Values of density and volume per atom in crystals of space group I4mm

For 11 crystals of space group I4mm I have put together the density and volume per atom below. None of these numbers are measured. They come from MACE-MPA-0 calculations run in MACE. The mean atomic mass is fixed by the formula, so it is not something the calculations produced.

```
crystal     density (g/cm³)  volume per atom (Å³)  mean atomic mass (u)
Ir5Sn7               12.214                 20.30                 149.3
ZrHfTaN3             11.695                 11.66                  82.1
HfSnPb2O6             9.324                 14.38                  80.8
EuGa3Pt               9.052                 20.41                 111.2
BaNi2SbAs             6.816                 21.99                  90.3
SrLaInO4              6.145                 15.65                  57.9
ZrHfN2O               5.841                 17.84                  62.7
Ba4BiSb               5.459                 44.61                 146.7
Sr3NbGaO7             5.210                 14.27                  44.8
Ca3Zn3B2N6            3.812                 13.13                  30.1
HfMoS5                2.871                 35.92                  62.1
```

Of the crystals in the table, Ir5Sn7 has the highest density (12.214 g/cm³) and HfMoS5 the lowest density (2.871 g/cm³). There is a tendency for a higher density to go with a higher mean atomic mass. It is a tendency, not a strict rule.

An example that does not fit is HfSnPb2O6, whose density of 9.324 g/cm³ is higher than the 5.459 g/cm³ of Ba4BiSb, while its mean atomic mass, at 80.8 u, is lower than the 146.7 u of Ba4BiSb. Although the atoms of Ba4BiSb are heavier than those of HfSnPb2O6, Ba4BiSb is less dense. Each atom takes up more room, 44.61 Å³ against 14.38 Å³, and because density is mean atomic mass divided by volume per atom, that difference outweighs the larger mass.